How crystals that contain tin compare in density of states near the Fermi level, density and volume per atom

For 11 crystals that contain tin, we calculated the density of states near the Fermi level, density and volume per atom with r2SCAN, using the unnamed plane-wave code, and gathered the results in the table. One property here is not a result of the calculations at all: the mean atomic mass follows from the formula alone.

| crystal | structure | DOS within 0.2 eV of the Fermi level (states/eV per atom) | density (g/cm³) | mean atomic mass (u) | volume per atom (Å³) |
|---|---|---|---|---|---|
| NiAuSn | I4/mmm | 0.641 | 12.004 | 124.8 | 17.263 |
| AgAuSn | I4/mmm | 0.336 | 11.558 | 141.2 | 20.284 |
| InAg6Sn | Fm-3m | 0.285 | 9.828 | 110.1 | 18.601 |
| Ni3Sn | P6_3/mmc | 0.579 | 9.765 | 73.7 | 12.532 |
| Ni3Cu3Sn2 | Pmm2 | 0.488 | 9.524 | 75.5 | 13.167 |
| MnNi2Sn | Heusler | 0.524 | 8.860 | 72.8 | 13.636 |
| In5Sn | R32 | 0.476 | 7.198 | 115.5 | 26.637 |
| SnSO | P4/nmm | 0.422 | 5.695 | 55.6 | 16.209 |
| GeSn | Imm2 | 0.067 | 5.503 | 95.7 | 28.870 |
| Si3Ge4Sn | P3m1 | 0.061 | 4.439 | 61.7 | 23.073 |
| Sc2Al2SnC2 | R3m | 0.378 | 3.904 | 40.9 | 17.416 |

- GeSn has the largest volume per atom in the table, at 28.870 Å³, and Ni3Sn the smallest, at 12.532 Å³.
- There is a clear tendency here for a larger volume per atom to come with a lower density of states near the Fermi level.
- The trend does not hold for NiAuSn and Ni3Cu3Sn2. With 17.263 Å³ against 13.167 Å³, NiAuSn is the one whose volume per atom is larger, but its density of states near the Fermi level is higher (0.641 states/eV per atom against 0.488 states/eV per atom).